Distance to the site's neighbours, change in volume per atom and substitution energy of phosphorus-doped crystals: calculated values

The table below lists the distance to the site's neighbours, change in volume per atom and substitution energy of 6 phosphorus-doped crystals, as they were calculated with PBE in SIESTA.

| crystal | crystal structure | defect | mean distance to neighbours (Å) | change in volume (%) | substitution energy (eV) |
|---|---|---|---|---|---|
| Na2Te | Pnma | P-doped, cell of 24 atoms | 3.145 | −2.50 | 2.7 |
| Si | diamond | P-doped, cell of 32 atoms | 2.366 | −0.85 | 0.2 |
| Cd3Se2S | R3 | P-doped, cell of 24 atoms | 2.535 | 0.01 | 2.3 |
| Re2MoO9 | Cmmm | P-doped, cell of 24 atoms | 2.156 | 5.22 | 6.7 |
| Cs3AlO3 | P2_1/c | P-doped, cell of 28 atoms | 2.503 | 5.60 | 4.8 |
| InHO2 | Pmn2_1 | P-doped, cell of 32 atoms | 1.910 | 6.90 | 5.5 |

The distance to the site's neighbours ranged from 1.910 Å for P-doped InHO2 to 3.145 Å for P-doped Na2Te. As a tendency, the distance to the site's neighbours decreased across the table as the change in volume per atom increased. This did not hold for P-doped Cd3Se2S and P-doped Si. The change in volume per atom of P-doped Cd3Se2S was larger (0.01 % against −0.85 %), while its distance to the site's neighbours was larger (2.535 Å against 2.366 Å). Splitting the table into the 3 crystals that contain oxygen and the rest gave mean values of the distance to the site's neighbours of 2.190 Å and 2.682 Å, respectively.

All defects were treated as neutral. Their energies were given for atoms exchanged with the pure elements.